# Crystals that contain sulfur: calculated formation energy, density and mean nearest-neighbour distance

The following table summarizes calculated formation energy, density and mean nearest-neighbour distance for 12 crystals that contain sulfur. The calculations employed N12 as implemented in VASP 6.6.1. Unlike the other columns, the mean atomic mass is determined by the formula alone and not by the calculations.

| crystal | structure | mean atomic mass (u) | formation energy (eV/atom) | density (g/cm³) | mean nearest-neighbour distance (Å) |
|---|---|---|---|---|---|
| CuInS2 | I-42d | 60.62 | -0.44 | 4.84 | 2.3440 |
| AlAuS2 | I-42d | 72.02 | -0.48 | 5.89 | 2.3051 |
| Hg2SeS | I-42d | 128.05 | -0.13 | 7.70 | 2.5930 |
| AlAgS2 | I-42d | 49.74 | -0.66 | 4.01 | 2.3112 |
| CaS2 | Immm | 34.73 | -1.15 | 2.55 | 2.3441 |
| InCuSeS | I2_12_12_1 | 72.35 | -0.40 | 5.35 | 2.3769 |
| Ag2HgSnTe3S | Cc | 118.74 | -0.12 | 6.36 | 2.6177 |
| Al2AgAuS4 | I-4 | 60.88 | -0.57 | 4.95 | 2.3077 |
| Cu2AgSbS4 | I-42m | 60.62 | -0.15 | 4.93 | 2.3329 |
| BaPdS3 | P6_3/mmc | 67.99 | -0.81 | 5.06 | 2.5548 |
| InCuSeS | P-4 | 72.35 | -0.40 | 5.34 | 2.3812 |
| CdSnPbS3 | P3m1 | 89.08 | -0.38 | 6.37 | 2.8170 |

The mean atomic mass generally follows the density, being higher in crystals whose density is higher. This tendency is not without exceptions. Although AlAuS2 has the higher density (5.89 g/cm³ against 5.34 g/cm³ for InCuSeS (P-4)), its mean atomic mass of 72.02 u is lower than that of InCuSeS (P-4), 72.35 u. That InCuSeS (P-4) is less dense than AlAuS2 while having heavier atoms is explained entirely by its larger volume per atom, which is 22.48 Å³ for InCuSeS (P-4) and 20.30 Å³ for AlAuS2. Crystals that contain selenium, 3 in number, show a mean density of 6.13 g/cm³, whereas the others show a mean of 5.00 g/cm³. Of all entries, Hg2SeS shows the highest density, 7.70 g/cm³, whereas the density of CaS2, 2.55 g/cm³, is the lowest.